### Density of states near the Fermi level and degree of spin polarisation near the Fermi level of crystals that contain manganese

The following table contains calculated values of density of states near the Fermi level and degree of spin polarisation near the Fermi level for 13 crystals that contain manganese. The calculations were carried out in CP2K with LDA. The crystal structures used here had been relaxed beforehand with a different method, PBEsol. No calculation is needed for the mean atomic mass, since it follows from the formula of each crystal.

<table>
<tr><th>crystal</th><th>structure</th><th>DOS within 0.2 eV of the Fermi level (states/eV per atom)</th><th>degree of spin polarisation (%)</th><th>mean atomic mass (u)</th></tr>
<tr><td>MnFeNi2</td><td>Pmmm</td><td>1.27</td><td>33.7</td><td>57</td></tr>
<tr><td>Mn3Ga</td><td>I4/mmm</td><td>0.78</td><td>53.8</td><td>59</td></tr>
<tr><td>VMnB2</td><td>Amm2</td><td>0.65</td><td>35.8</td><td>32</td></tr>
<tr><td>LaMn2Si2</td><td>I4/mmm</td><td>0.62</td><td>16.2</td><td>61</td></tr>
<tr><td>La2VMnS6</td><td>Fm-3m</td><td>0.60</td><td>59.0</td><td>58</td></tr>
<tr><td>MnCrSb2</td><td>Pnnm</td><td>0.59</td><td>3.1</td><td>88</td></tr>
<tr><td>LaMnPO</td><td>P4/nmm</td><td>0.56</td><td>72.5</td><td>60</td></tr>
<tr><td>MnAl3N</td><td>P4/mmm</td><td>0.53</td><td>19.0</td><td>30</td></tr>
<tr><td>Mn2GaCo4Ge</td><td>R-3m</td><td>0.43</td><td>77.9</td><td>61</td></tr>
<tr><td>La2MnCrS6</td><td>Fm-3m</td><td>0.33</td><td>62.5</td><td>58</td></tr>
<tr><td>Mn3InO6</td><td>R3</td><td>0.31</td><td>99.7</td><td>38</td></tr>
<tr><td>K2MnAgF6</td><td>Fm-3m</td><td>0.19</td><td>100.0</td><td>35</td></tr>
<tr><td>Na2MnAgF6</td><td>Fm-3m</td><td>0.17</td><td>100.0</td><td>32</td></tr>
</table>

As a rule, crystals with a higher density of states near the Fermi level are seen to have a lower degree of spin polarisation near the Fermi level, although there are exceptions. The trend does not hold everywhere. Compared with MnCrSb2, Mn3Ga has a higher density of states near the Fermi level (0.78 states/eV per atom against 0.59 states/eV per atom), but its degree of spin polarisation near the Fermi level is higher (53.8 % against 3.1 %).